**Calculated density and volume per atom for crystals that contain scandium**

The table lists the density and volume per atom of 9 crystals that contain scandium, all calculated with rSCAN in GPAW.

```json
[
  {"crystal": "ScIn3", "structure": "Cu3Au type", "density (g/cm³)": 7.172, "volume per atom (Å³)": 22.5},
  {"crystal": "ScCuSn", "structure": "half-Heusler", "density (g/cm³)": 6.348, "volume per atom (Å³)": 19.8},
  {"crystal": "ScNiSb", "structure": "half-Heusler", "density (g/cm³)": 6.691, "volume per atom (Å³)": 18.6},
  {"crystal": "ScRuGe", "structure": "P-62m", "density (g/cm³)": 7.525, "volume per atom (Å³)": 16.1},
  {"crystal": "ScN", "structure": "zinc blende", "density (g/cm³)": 3.413, "volume per atom (Å³)": 14.3},
  {"crystal": "BaCaScTaO6", "structure": "F-43m", "density (g/cm³)": 6.181, "volume per atom (Å³)": 13.4},
  {"crystal": "ScAl2GaO6", "structure": "Cm", "density (g/cm³)": 4.128, "volume per atom (Å³)": 10.6},
  {"crystal": "ScB2", "structure": "P6/mmm", "density (g/cm³)": 3.688, "volume per atom (Å³)": 10.0},
  {"crystal": "ScBN2", "structure": "R3m", "density (g/cm³)": 3.510, "volume per atom (Å³)": 9.9}
]
```

The volume per atom ranges from 9.9 Å³ for ScBN2 to 22.5 Å³ for ScIn3. On the whole, the crystals with the larger volume per atom also have the higher density.

The tendency fails for ScCuSn against ScRuGe: the volume per atom of ScCuSn is larger (19.8 Å³ versus 16.1 Å³), and still its density is lower (6.348 g/cm³ versus 7.525 g/cm³). To get the density, take the mean atomic mass in u, divide it by the volume per atom in Å³, and multiply by 1.6605. The result is in g/cm³.